We calculated minimum direct gap and mean nearest-neighbour distance for 12 crystals of two elements. The method was r2SCAN+rVV10 and the program was VASP. The results are collected in the table below.

```
crystal   structure  minimum direct gap (eV)  mean nearest-neighbour distance (Å)
HgTe         P3_121                     0.87                               2.7323
ZrSe3        P2_1/m                     0.90                               2.5435
PtS2         P6_3mc                     1.26                               2.3884
FeSi          P2_13                     0.33                               2.2544
SnO2       fluorite                     2.33                               2.1859
Sn3N4         I-43d                     0.61                               2.0567
PtO2      CdI2 type                     2.23                               2.0353
BTe           P-3m1                     2.78                               1.9904
GeC          P6_3mc                     3.44                               1.9827
NiO2      CdI2 type                     1.35                               1.8611
GeH2     P2_12_12_1                     1.60                               1.6503
CO2            Pbcn                     7.18                               1.1676
```

Compare the columns for mean nearest-neighbour distance and minimum direct gap. Where the mean nearest-neighbour distance is larger, the minimum direct gap is mostly smaller. The tendency does not hold everywhere. Take PtS2 and Sn3N4. The mean nearest-neighbour distance of PtS2 is 2.3884 Å and that of Sn3N4 is 2.0567 Å, so PtS2 has the larger mean nearest-neighbour distance. Even so, the minimum direct gap of PtS2 is larger than that of Sn3N4, 1.26 eV compared with 0.61 eV. Another exception is SnO2 compared with NiO2. SnO2 has the larger mean nearest-neighbour distance, 2.1859 Å against 1.8611 Å. Yet its minimum direct gap is larger, 2.33 eV compared with 1.35 eV. It helps to look at a subset. Among the crystals, 4 contain oxygen. Their mean minimum direct gap is 3.27 eV, against 1.47 eV for the remaining ones.